Calculations with PBE in FLEUR supply the minimum direct gaps of the 9 crystals that contain arsenic shown below. The crystal structures had previously been relaxed with PBEsol, and these calculations were made on the relaxed structures. The values of mean atomic mass are taken from the formula of each crystal and were not calculated.

```
crystal            mean atomic mass (u)  minimum direct gap (eV)
KMgAs (P4/nmm)                    46.11                      1.3
Ga3AsP2 (I-4m2)                   57.67                      1.3
AlInSbAs (Pmm2)                   84.62                      0.2
KSr2AsCl2 (P-6m2)                 60.03                      0.6
B3AsN2 (I-4m2)                    22.56                      1.0
RbMg4ScAs4 (P2/m)                 52.73                      0.6
LiMgAs (Pnma)                     35.39                      1.4
FeAs2 (Pnnm)                      68.56                      0.5
K4CdAs2 (R-3m)                    59.81                      0.8
```

Crystals with a higher mean atomic mass tend, on the whole, to have a smaller minimum direct gap. The tendency does not hold for KMgAs and B3AsN2. With a mean atomic mass of 46.11 u, KMgAs lies above B3AsN2 at 22.56 u, yet the minimum direct gap of KMgAs is larger, with 1.3 eV against 1.0 eV. At the upper end of the range in minimum direct gap stands LiMgAs, with 1.4 eV. At the lower end stands AlInSbAs, with 0.2 eV. The 3 crystals that contain magnesium have a mean minimum direct gap of 1.1 eV, while the remaining crystals have a mean of 0.7 eV.